This table holds calculated values, not measured ones: the electronic permittivity and density of 8 crystals that contain silver, obtained with r2SCAN in the unnamed plane-wave code.

| crystal | structure | electronic relative permittivity | density (g/cm³) |
|---|---|---|---|
| AgCl | zinc blende | 3.51 | 4.435 |
| CuAg2Se3C3N3 | Cm | 3.81 | 3.523 |
| Ag3Br2Cl | P-3m1 | 5.01 | 6.186 |
| LiCdAgSiS4 | I-4 | 5.08 | 3.731 |
| MgZnGaAgS4 | I-4 | 5.26 | 3.856 |
| AgBiO2 | P6_3/mmc | 5.99 | 7.881 |
| Zn2AlAgSe3S | Cm | 6.10 | 4.870 |
| ScAlCuAgS4 | I-4 | 6.36 | 3.682 |

The density ranges from 3.523 g/cm³ for CuAg2Se3C3N3 to 7.881 g/cm³ for AgBiO2. Knowing the density of a crystal in this table tells me little about its electronic permittivity. Averaged over the 4 crystals that contain sulfur, the density is 4.035 g/cm³, compared with 5.506 g/cm³ for the remaining crystals. Keep in mind that some of these crystals exist only on paper, and that these calculations do not show whether all of them can be made.